**Comparison of work function and density of states near the Fermi level across films that contain aluminium**

This table collects the work function and density of states near the Fermi level of 9 films that contain aluminium. The values come from r2SCAN calculations carried out in VASP 6.6.1. Prior to the calculations, each structure was relaxed using LDA.

```
crystal,crystal structure,film,work function (eV),DOS within 0.2 eV of the Fermi level (states/eV per atom)
LaAlGe(110),I4_1md,7.6 Å,3.59,0.47
NaAlSi(100),P4/nmm,6.1 Å,3.84,0.26
Al8Co3(100),C2/m,12.1 Å,4.10,0.34
Al5W(10-10),P6_322,8.4 Å,4.23,0.44
TiTaAl4(100),P2/m,6.0 Å,4.24,0.50
Al2CuAg(110),P4mm,6.0 Å,4.38,0.35
AlCoW(0001),P3_112,6.4 Å,4.63,0.51
TiAl2Ru3(110),–,"12 Å, Ti at the surface",4.75,0.59
AlRu(110),CsCl type,10.5 Å,4.77,0.87
```

No crystal in the table exceeds the density of states near the Fermi level of AlRu(110), which is 0.87 states/eV per atom. None falls below that of NaAlSi(100), which is 0.26 states/eV per atom. Where the density of states near the Fermi level is higher, the work function is mostly larger too. The trend does not hold for LaAlGe(110) against Al8Co3(100). Although LaAlGe(110) has a higher density of states near the Fermi level, 0.47 states/eV per atom compared with 0.34 states/eV per atom, its work function of 3.59 eV is smaller than the 4.10 eV of Al8Co3(100).